Calculated values of mean nearest-neighbour distance, formation energy and density for crystals that contain magnesium

We calculated the mean nearest-neighbour distance, formation energy and density of 21 crystals that contain magnesium with PET-OMat-S in UPET. The table reports the results. The mean atomic mass in the table comes from the chemical formula, not from the calculations.

```json
[
  {"crystal": "Mg2FeH6 (Fm-3m)", "mean nearest-neighbour distance (Å)": 1.715, "mean atomic mass (u)": 12.28, "formation energy (eV/atom)": -0.3098, "density (g/cm³)": 2.8},
  {"crystal": "MgCN2 (I-42d)", "mean nearest-neighbour distance (Å)": 1.439, "mean atomic mass (u)": 16.08, "formation energy (eV/atom)": -0.6439, "density (g/cm³)": 1.9},
  {"crystal": "LiMgP (P-62m)", "mean nearest-neighbour distance (Å)": 2.562, "mean atomic mass (u)": 20.74, "formation energy (eV/atom)": -0.7179, "density (g/cm³)": 2.2},
  {"crystal": "Mg3RuC4 (Immm)", "mean nearest-neighbour distance (Å)": 1.822, "mean atomic mass (u)": 27.75, "formation energy (eV/atom)": 0.1588, "density (g/cm³)": 4.1},
  {"crystal": "MgGeN2 (Pna2_1)", "mean nearest-neighbour distance (Å)": 1.929, "mean atomic mass (u)": 31.24, "formation energy (eV/atom)": -0.6323, "density (g/cm³)": 4.3},
  {"crystal": "Mg4SiGe (R-3m)", "mean nearest-neighbour distance (Å)": 2.759, "mean atomic mass (u)": 32.99, "formation energy (eV/atom)": -0.2095, "density (g/cm³)": 2.5},
  {"crystal": "MgCo2S4 (spinel)", "mean nearest-neighbour distance (Å)": 2.304, "mean atomic mass (u)": 38.63, "formation energy (eV/atom)": -0.6372, "density (g/cm³)": 3.8},
  {"crystal": "Mg2CdCu3P4 (P-42m)", "mean nearest-neighbour distance (Å)": 2.427, "mean atomic mass (u)": 47.56, "formation energy (eV/atom)": -0.0820, "density (g/cm³)": 4.3},
  {"crystal": "Mg6Cd2Se3S5 (P3m1)", "mean nearest-neighbour distance (Å)": 2.508, "mean atomic mass (u)": 47.99, "formation energy (eV/atom)": -1.1743, "density (g/cm³)": 3.2},
  {"crystal": "Mg5ZnSe5S (Pm)", "mean nearest-neighbour distance (Å)": 2.529, "mean atomic mass (u)": 51.15, "formation energy (eV/atom)": -1.1666, "density (g/cm³)": 3.3},
  {"crystal": "MgMnAs2 (R3m)", "mean nearest-neighbour distance (Å)": 2.432, "mean atomic mass (u)": 57.27, "formation energy (eV/atom)": -0.0300, "density (g/cm³)": 4.0},
  {"crystal": "Mg4CdSe5 (I-4m2)", "mean nearest-neighbour distance (Å)": 2.606, "mean atomic mass (u)": 60.45, "formation energy (eV/atom)": -1.1249, "density (g/cm³)": 3.6},
  {"crystal": "Mg2TeSe (P-6m2)", "mean nearest-neighbour distance (Å)": 2.857, "mean atomic mass (u)": 63.80, "formation energy (eV/atom)": -0.9898, "density (g/cm³)": 4.4},
  {"crystal": "LaMgGa (P-62m)", "mean nearest-neighbour distance (Å)": 3.025, "mean atomic mass (u)": 77.65, "formation energy (eV/atom)": -0.4774, "density (g/cm³)": 5.0},
  {"crystal": "Mg2Cd2Te2SeS (Pmm2)", "mean nearest-neighbour distance (Å)": 2.637, "mean atomic mass (u)": 79.96, "formation energy (eV/atom)": -0.7998, "density (g/cm³)": 4.3},
  {"crystal": "Y2MgAg2Sn (P3m1)", "mean nearest-neighbour distance (Å)": 2.899, "mean atomic mass (u)": 89.43, "formation energy (eV/atom)": -0.3778, "density (g/cm³)": 6.1},
  {"crystal": "LaMgAlAu (F-43m)", "mean nearest-neighbour distance (Å)": 3.110, "mean atomic mass (u)": 96.79, "formation energy (eV/atom)": -0.4914, "density (g/cm³)": 6.9},
  {"crystal": "MgCdTe2 (R3m)", "mean nearest-neighbour distance (Å)": 2.833, "mean atomic mass (u)": 97.98, "formation energy (eV/atom)": -0.6709, "density (g/cm³)": 4.6},
  {"crystal": "MgHg4SeS4 (R3m)", "mean nearest-neighbour distance (Å)": 2.570, "mean atomic mass (u)": 103.39, "formation energy (eV/atom)": -0.3836, "density (g/cm³)": 6.4},
  {"crystal": "CsMgI3 (P6_3/mmc)", "mean nearest-neighbour distance (Å)": 3.198, "mean atomic mass (u)": 107.58, "formation energy (eV/atom)": -1.4036, "density (g/cm³)": 4.1},
  {"crystal": "Mg2Cd2HgTe5 (P3m1)", "mean nearest-neighbour distance (Å)": 2.846, "mean atomic mass (u)": 111.20, "formation energy (eV/atom)": -0.5661, "density (g/cm³)": 5.2}
]
```

The mean atomic mass broadly follows the mean nearest-neighbour distance. One exception is Mg2TeSe. Its mean nearest-neighbour distance of 2.857 Å exceeds the 2.570 Å of MgHg4SeS4, but its mean atomic mass (63.80 u) is lower than that of MgHg4SeS4 (103.39 u).

At 3.198 Å, the mean nearest-neighbour distance of CsMgI3 is the largest in the table. At the other end stands MgCN2, with 1.439 Å. LiMgP and Mg4CdSe5 match closely in mean nearest-neighbour distance, at 2.562 Å and 2.606 Å respectively. Their mean atomic masses, 20.74 u and 60.45 u, do not.